### A look at band gap, density and volume per atom across crystals of space group R3 that contain sulfur

We calculated band gap, density and volume per atom for 7 crystals of space group R3 that contain sulfur with PBE, using VASP, and put the results in the table below. The mean atomic mass follows directly from the chemical formula, so no calculation was needed for it.

| crystal | band gap (eV) | density (g/cm³) | mean atomic mass (u) | volume per atom (Å³) |
|---|---|---|---|---|
| ScAlGa2S6 | 1.392 | 3.494 | 40 | 19.191 |
| Al3GaIn4S12 | 0.951 | 4.102 | 50 | 20.131 |
| HfAg2WS6 | 0.264 | 6.223 | 77 | 20.557 |
| Fe4TeS7 | 0.186 | 5.632 | 48 | 14.137 |
| Pd4Se7S | 0.000 | 6.929 | 84 | 20.181 |
| Al2In2S3O3 | 0.000 | 4.725 | 43 | 15.034 |
| Pd4Se5S3 | 0.000 | 6.524 | 76 | 19.443 |

Crystals with a larger band gap mostly have a lower density. It doesn't hold for HfAg2WS6 compared with Al2In2S3O3. Its band gap is larger (0.264 eV against 0.000 eV), yet its density, at 6.223 g/cm³, is higher than that of Al2In2S3O3, at 4.725 g/cm³.

Not all of these crystals are known to be makeable. Some exist only on paper, and calculations like these don't settle the question.